For 17 crystals of three elements, we calculated the Poisson's ratio and volume per atom with PBEsol, using VASP. The results are given below.

```
crystal      structure  Poisson's ratio  volume per atom (Å³)
NbAl6Mo           Cmmm             0.22                15.236
HfAlB4            Pmmm             0.24                 9.099
Sc3In2N5          C2/m             0.25                11.754
Li8SnO6         P6_3cm             0.26                 9.940
Ga3InP4          P-43m             0.26                21.347
Ga3InAs4         P-43m             0.26                23.992
BaSr2Hg3         P-3m1             0.27                31.552
BaSrSi    half-Heusler             0.29                38.352
HgPb3Te4         Pm-3m             0.30                31.924
AlCuIr2         P4/mmm             0.32                13.038
AlCuSe2         Pmn2_1             0.33                21.511
CdSnSe2           R-3m             0.33                24.396
ScGaNi2        Heusler             0.34                13.250
LiInO2        P4_12_12             0.35                13.468
Cd2TeSe          I-42d             0.36                31.099
ScAuO2            R-3m             0.37                13.597
Ba2Nb2O7          C2/m             0.37                19.961
```

Across these crystals, the Poisson's ratio does not follow the volume per atom in any clear way. Crystals that contain oxygen, 4 in number, have a mean Poisson's ratio of 0.34, whereas the others have one of 0.29.